**Mean nearest-neighbour distance and density of states near the Fermi level for crystals that contain niobium, as calculated**

The following table holds 11 crystals that contain niobium. For each of them the mean nearest-neighbour distance and density of states near the Fermi level were calculated with PBE, and the program used was Quantum ESPRESSO 7.5.

<table>
<tr><th>crystal</th><th>mean nearest-neighbour distance (Å)</th><th>DOS within 0.2 eV of the Fermi level (states/eV per atom)</th></tr>
<tr><td>NbRuO4 (Cmmm)</td><td>2.013</td><td>0.55</td></tr>
<tr><td>HfNbO4 (P-4m2)</td><td>2.054</td><td>0.66</td></tr>
<tr><td>Ti2NbN3 (I4/mmm)</td><td>2.113</td><td>0.44</td></tr>
<tr><td>ZrTi2Nb2N5 (R3m)</td><td>2.181</td><td>0.40</td></tr>
<tr><td>BaSrHfNbO6 (Pmmm)</td><td>2.224</td><td>0.28</td></tr>
<tr><td>Zr3Nb2C5 (I4/mmm)</td><td>2.271</td><td>0.30</td></tr>
<tr><td>Nb2SiC (P4/mmm)</td><td>2.417</td><td>0.53</td></tr>
<tr><td>NbV (Cmmm)</td><td>2.669</td><td>1.60</td></tr>
<tr><td>NbIr3 (Cu3Au type)</td><td>2.772</td><td>0.40</td></tr>
<tr><td>NbMo (CsCl type)</td><td>2.794</td><td>0.59</td></tr>
<tr><td>NbW (CsCl type)</td><td>2.805</td><td>0.62</td></tr>
</table>

The density of states near the Fermi level is highest for NbV, at 1.60 states/eV per atom, and lowest for BaSrHfNbO6, at 0.28 states/eV per atom. Knowing the density of states near the Fermi level of a crystal in this table tells us little about its mean nearest-neighbour distance.